## Effective hole mass, Debye temperature, elastic constant C12 and density across crystals of four elements

VASP 6.6.1 calculations with BEEF-vdW give the effective hole mass, Debye temperature, elastic constant C12 and density of the 7 crystals of four elements listed here.

\begin{tabular}{lrrrrr}
\hline
crystal & structure & hole mass (mₑ) & elastic Debye temperature (K) & C12 (GPa) & density (g/cm³) \\
\hline
BaYSe2F & P4/mmm & 0.491 & 273.8 & 29 & 4.8 \\
MgSn3C4N8 & R-3m & 0.588 & 343.8 & 35 & 3.6 \\
MgSnPbS3 & P3m1 & 0.250 & 275.5 & 39 & 5.2 \\
Mg2AlAgSe4 & I-42m & 1.668 & 232.1 & 39 & 3.9 \\
GaBAsP & R3m & 0.209 & 503.7 & 42 & 4.4 \\
CaBiAsO6 & P312 & 4.108 & 395.6 & 98 & 5.6 \\
NbAlPb2O6 & Fm-3m & 0.480 & 460.2 & 125 & 8.4 \\
\hline
\end{tabular}

A higher Debye temperature tends to go with a higher elastic constant C12. Counter to this, the elastic constant C12 of MgSn3C4N8 (35 GPa) is lower than that of Mg2AlAgSe4 (39 GPa), although MgSn3C4N8 has the higher Debye temperature (343.8 K against 232.1 K). Crystals that contain magnesium (3 in total) average 38 GPa in elastic constant C12, the others 74 GPa. Among these crystals, NbAlPb2O6 shows the highest elastic constant C12 and BaYSe2F the lowest, with 125 GPa and 29 GPa.